Computed ionisation energy, band gap and electron affinity for films with (0001) faces

With PBE in GPAW 26.7.0, the ionisation energy, band gap and electron affinity were calculated for 11 films with (0001) faces. The table collects the results. These calculations start from structures that had already been relaxed with PBEsol.

| crystal | crystal structure | film | ionisation energy (eV) | band gap (eV) | electron affinity (eV) |
|---|---|---|---|---|---|
| CO2(0001) | P3_221 | 7.7 Å | 8.8 | 5.346 | 3.41 |
| Al2O3(0001) | – | 9 Å, Al at the surface | 6.6 | 4.850 | 1.74 |
| SiO2(0001) | P3_121 | 12.7 Å | 8.1 | 3.855 | 4.28 |
| GeO2(0001) | P3_221 | 9.5 Å | 8.2 | 3.617 | 4.60 |
| C(0001) | P6_3/mmc | 10.4 Å, H-capped | 3.3 | 2.425 | 0.83 |
| Lu2S3(0001) | R-3c | 12.0 Å | 7.1 | 2.229 | 4.90 |
| SnO2(0001) | P3_221 | 10.4 Å | 7.3 | 1.785 | 5.51 |
| Si(0001) | P6_3/mmc | 9.5 Å, H-capped | 4.5 | 0.980 | 3.55 |
| Sb(0001) | R-3m | 3.7 Å | 5.1 | 0.975 | 4.11 |
| Li2MnO2(0001) | P-3m1 | 15.7 Å | 1.6 | 0.220 | 1.34 |
| Ge(0001) | P6_3/mmc | 19.7 Å, H-capped | 4.1 | 0.176 | 3.95 |

Sorting by band gap brings out a trend: the ionisation energy is mostly higher where the band gap is larger, even if not in every case. One exception is C(0001): its band gap is larger than that of Sb(0001) (2.425 eV against 0.975 eV), yet its ionisation energy is lower, at 3.3 eV against 5.1 eV. At the top end of the band gap range stands CO2(0001) with 5.346 eV. The bottom end is Ge(0001) with 0.176 eV. A mean band gap of 3.279 eV is found for the 6 crystals that contain oxygen, and one of 1.357 eV for all others.